# Germanium-doped crystals: change in volume per atom, substitution energy and distance to the site's neighbours

Below are 9 germanium-doped crystals. For each one the table gives the change in volume per atom, substitution energy and distance to the site's neighbours, as calculated with SevenNet-l3i5 in SevenNet 0.13.0.

```
crystal	crystal structure	defect	change in volume (%)	substitution energy (eV)	mean distance to neighbours (Å)
CuBS2	I-42d	Ge-doped, cell of 32 atoms	3.8	0.504	2.262
YSc2N3	Cmcm	Ge-doped, cell of 24 atoms	5.3	4.753	2.550
NbAl6Mo	P4/mmm	Ge-doped, cell of 32 atoms	0.1	0.253	2.780
PtIrSi2	Pmn2_1	Ge-doped, cell of 32 atoms	0.5	0.532	2.650
GaIn3Te4	I-42m	Ge-doped, cell of 32 atoms	0.1	0.825	2.747
CoNi3Si8	Pm-3m	Ge-doped, cell of 24 atoms	0.9	0.386	2.370
Na9Sb2P	Immm	Ge-doped, cell of 24 atoms	-0.3	1.600	3.434
Al3GaO6	Cm	Ge-doped, cell of 40 atoms	0.7	2.106	1.984
ZnSnP2	P-4m2	Ge-doped, cell of 32 atoms	0.8	0.684	2.541
```

Crystals with a larger distance to the site's neighbours tend to have a smaller change in volume per atom, though there are exceptions. Exceptions exist. Take Ge-doped YSc2N3: its distance to the site's neighbours, 2.550 Å, is larger than that of Ge-doped Al3GaO6, 1.984 Å. Yet its change in volume per atom, 5.3 %, is larger than that of Ge-doped Al3GaO6, 0.7 %. Despite nearly matching distance to the site's neighbours (2.550 Å for Ge-doped YSc2N3, 2.541 Å for Ge-doped ZnSnP2), the two differ clearly in change in volume per atom, with 5.3 % and 0.8 %.

These are neutral defects, and each energy assumes atoms are exchanged with the pure elements.